Using PBEsol calculations run in GPAW, the mean nearest-neighbour distance and density of states near the Fermi level were determined for 10 crystals of space group P6/mmm that contain boron. The results are shown below. The column for the mean atomic mass requires no calculation, as its values are determined by the chemical formula alone.

```
crystal	mean atomic mass (u)	mean nearest-neighbour distance (Å)	DOS within 0.2 eV of the Fermi level (states/eV per atom)
HfB2	66.70	2.039	0.10
TiB2	23.16	1.949	0.12
Mg2WB6	33.03	1.969	0.25
NaPt3B	123.81	2.265	0.30
LiPt3B	120.60	2.250	0.30
ScB2	22.19	2.038	0.31
AgPt3B	140.78	2.255	0.33
TaB2	67.52	1.997	0.34
TaMo2B6	48.63	1.975	0.49
LaPt3B	146.99	2.413	0.49
```

On the whole, the mean nearest-neighbour distance follows the mean atomic mass, with crystals of higher mean atomic mass mostly showing a larger mean nearest-neighbour distance. The trend does not hold for every pair. For Mg2WB6 the mean atomic mass is 33.03 u, higher than the 22.19 u of ScB2, but the mean nearest-neighbour distance of Mg2WB6 is 1.969 Å, which is smaller than the 2.038 Å found for ScB2. Among all entries, the largest mean nearest-neighbour distance is found for LaPt3B and the smallest mean nearest-neighbour distance for TiB2, with values of 2.413 Å and 1.949 Å respectively.